Using SevenNet-l3i5 in SevenNet, elastic constant C33, elastic constant C44 and shear modulus were calculated for 13 crystals of space group P3m1, and the table gives the results.

```
crystal     C33 (GPa)  C44 (GPa)  shear modulus (GPa)
Cd4TeSeS2        74.4       12.0                   13
In3SbAsP         80.7       17.7                   20
MgZn3Se4         97.3       14.7                   18
Zn6TeS5         115.3       16.9                   22
CoNiRuGe6       150.2        8.5                    9
GaIn3N4         243.1       48.8                   55
TiNbAl2Co8      270.7       35.4                   55
Ti2Nb3WN6       276.6       25.7                   33
InAlN2          284.4       58.6                   69
ZrHfVN3         314.1      113.3                   95
Fe3Co10Pt       362.9      103.3                  106
Ta2WMoP4        464.1      145.1                  101
FeW3B8          605.4       84.2                  110
```

On the whole, the crystals with a higher elastic constant C44 are also those with a higher shear modulus, with some exceptions. Against the trend, the shear modulus of ZrHfVN3 (95 GPa) is lower than that of FeW3B8 (110 GPa), even though the elastic constant C44 of ZrHfVN3 is higher, 113.3 GPa against 84.2 GPa.